Computed maximum shift of a host atom, defect formation energy and outward shift of the neighbours of point defects in crystals that contain tin

All 8 point defects in crystals that contain tin in the table were calculated in SIESTA with LDA, and the maximum shift of a host atom, defect formation energy and outward shift of the neighbours given are the resulting values.

| crystal | crystal structure | defect | max. shift of a host atom (Å) | defect formation energy (eV) | mean outward shift of neighbours (Å) |
|---|---|---|---|---|---|
| Mg6SnAs | Amm2 | Mg vacancy (next to 10 Mg and 2 Sn), cell of 31 atoms | 0.917 | 0.397 | -0.134 |
| Na4SnO3 | Cc | Na vacancy (site 4 of 4), cell of 31 atoms | 0.303 | 2.420 | 0.253 |
| SiSn3O8 | Cmmm | O vacancy (next to 3 Sn), cell of 23 atoms | 0.256 | 4.391 | -0.120 |
| K2SnO3 | Pnma | O vacancy (next to 1 Sn), cell of 23 atoms | 0.244 | 3.027 | -0.232 |
| Ge2SnS3 | P3m1 | Ge vacancy (site 2 of 2), cell of 23 atoms | 0.166 | 0.713 | 0.088 |
| HfSnO4 | Cmmm | Hf vacancy, cell of 23 atoms | 0.150 | 18.311 | 0.122 |
| SnS2 | CdI2 type | S-on-Sn antisite, cell of 27 atoms | 0.111 | 0.599 | -0.104 |
| SnO2 | P4_2/mnm | O vacancy, cell of 23 atoms | 0.092 | 4.382 | -0.075 |

Set against each other, the outward shift of the neighbours and the defect formation energy of these crystals show no clear connection. Of all the entries, the Na vacancy in Na4SnO3 comes out with the largest outward shift of the neighbours (0.253 Å) and the O vacancy in K2SnO3 with the smallest outward shift of the neighbours (-0.232 Å).